We report calculated minimum direct gap and formation energy for 7 crystals of three elements. Calculations used PBEsol in Quantum ESPRESSO. Unlike the other columns, the mean atomic mass follows from the chemical formula rather than from calculation.

| crystal | structure | mean atomic mass (u) | minimum direct gap (eV) | formation energy (eV/atom) |
|---|---|---|---|---|
| Tl4Au6S5 | P31m | 143.98 | 0.9 | -0.15 |
| Cd4HgS5 | P3m1 | 81.05 | 0.4 | -0.54 |
| ScBiO3 | P4mm | 60.39 | 2.3 | -2.34 |
| Li2PdSe2 | Immm | 55.65 | 1.0 | -0.77 |
| K5Br2Cl3 | R-3m | 46.16 | 4.5 | -1.95 |
| Na3ZnCl5 | I4/mcm | 34.62 | 3.7 | -1.55 |
| LiAgH2 | R-3m | 29.21 | 0.2 | -0.07 |

A larger minimum direct gap is mostly accompanied by a lower formation energy. For Tl4Au6S5 and Cd4HgS5 the trend does not hold: Tl4Au6S5 has the larger minimum direct gap (0.9 eV, 0.4 eV for Cd4HgS5), and its formation energy of -0.15 eV/atom is higher than the -0.54 eV/atom of Cd4HgS5. The formation energy ranges from -2.34 eV/atom for ScBiO3 to -0.07 eV/atom for LiAgH2.